Using SIESTA and the vdW-DF method, we computed the volume per atom, formation energy and net spin moment per atom for 8 crystals of three elements, and the table gathers them in one place.

| crystal | volume per atom (Å³) | formation energy (eV/atom) | net moment per atom (μB) |
|---|---|---|---|
| Cu2P2O7 (C2/m) | 11.759 | −1.5984 | 0.00 |
| TiTaO4 (Pmn2_1) | 11.763 | −3.0950 | 0.12 |
| VWO5 (Cc) | 11.604 | −2.4188 | 0.14 |
| TiVO4 (I-4m2) | 11.620 | −2.9792 | 0.17 |
| TiVO4 (Pmn2_1) | 10.688 | −2.9290 | 0.17 |
| LiV2O4 (spinel) | 10.569 | −2.5760 | 0.42 |
| LiV2O4 (P2/m) | 10.753 | −2.5127 | 0.43 |
| LiV2O4 (P2_1/m) | 11.464 | −2.5176 | 0.43 |

The volume per atom ranges from 10.569 Å³ for LiV2O4 (spinel) up to 11.763 Å³ for TiTaO4. On the whole, the volume per atom and the net spin moment per atom move in opposite directions: where the volume per atom is larger, the net spin moment per atom is usually smaller. One exception is LiV2O4 (P2_1/m). Its volume per atom of 11.464 Å³ is larger than the 10.688 Å³ of TiVO4 (Pmn2_1), but its net spin moment per atom, at 0.43 μB, is larger than that of TiVO4 (Pmn2_1), at 0.17 μB. The 3 crystals that contain lithium have a mean volume per atom of 10.929 Å³, while the rest average 11.487 Å³.